## Table of density of states near the Fermi level and Fermi velocity: crystals of two elements

I computed the density of states near the Fermi level and Fermi velocity for 6 crystals of two elements with PBE+D2, using Quantum ESPRESSO 7.5, and collect the results in the following table. All structures were first relaxed with PBE+D3(BJ), and I used them as they were.

| crystal | structure | DOS within 0.2 eV of the Fermi level (states/eV per atom) | mean Fermi velocity (×10⁵ m/s) |
|---|---|---|---|
| TiSe2 | CdI2 type | 0.3 | 4.2 |
| ZrTe2 | CdI2 type | 0.3 | 5.4 |
| TiTe2 | CdI2 type | 0.5 | 4.7 |
| VSe2 | CdI2 type | 0.6 | 3.4 |
| YCl | R-3m | 1.6 | 0.9 |
| ScCl | R-3m | 1.7 | 0.9 |

The Fermi velocity and the density of states near the Fermi level tend to move in opposite directions: where the Fermi velocity is higher, the density of states near the Fermi level is mostly lower. One counterexample is TiTe2 compared with TiSe2. Its Fermi velocity is higher (4.7 ×10⁵ m/s versus 4.2 ×10⁵ m/s), while its density of states near the Fermi level is higher (0.5 states/eV per atom versus 0.3 states/eV per atom).